**Computed Young's modulus, minimum optical phonon frequency and transverse speed of sound for crystals that contain sulfur**

The table below lists Young's modulus, minimum optical phonon frequency and transverse speed of sound for 12 crystals that contain sulfur, calculated with PET-MAD-S 1.6+D3(BJ) in UPET 0.3.1.

```
crystal             Young's modulus (GPa)  min. optical phonon at Γ (cm⁻¹)  transverse speed of sound (km/s)
ZnAlPS (R3m)                        106.9                            88.88                             3.581
IrPS (Pmn2_1)                       282.7                           127.02                             3.517
LiSbS2 (P-3m1)                       70.8                            69.11                             2.660
ScInS2 (R-3m)                        74.0                            33.86                             2.655
NbIrS (Pmn2_1)                      168.1                           103.84                             2.545
GaAsS4 (I-4)                         42.2                            99.90                             2.303
Mg3HgSe2S2 (Pmm2)                    47.7                            33.26                             2.066
ScAg2SbS4 (P2/m)                     55.3                            34.24                             1.949
GaCd2AgS4 (I-42m)                    47.0                            40.64                             1.889
Zn2Cd3Te3S2 (R3m)                    34.8                            15.35                             1.521
Cd3Hg2SeS4 (I-4m2)                   36.9                            14.60                             1.479
Hg2TeS (P3m1)                        36.0                            21.15                             1.303
```

There is a positive tendency between Young's modulus and transverse speed of sound. Where the Young's modulus is higher, the transverse speed of sound is mostly higher too. The tendency breaks for NbIrS and LiSbS2. Although the Young's modulus of NbIrS (168.1 GPa) is higher than that of LiSbS2 (70.8 GPa), the transverse speed of sound of NbIrS (2.545 km/s) is lower than that of LiSbS2 (2.660 km/s). The Young's modulus of IrPS is the highest in the set (282.7 GPa), and that of Zn2Cd3Te3S2 is the lowest (34.8 GPa).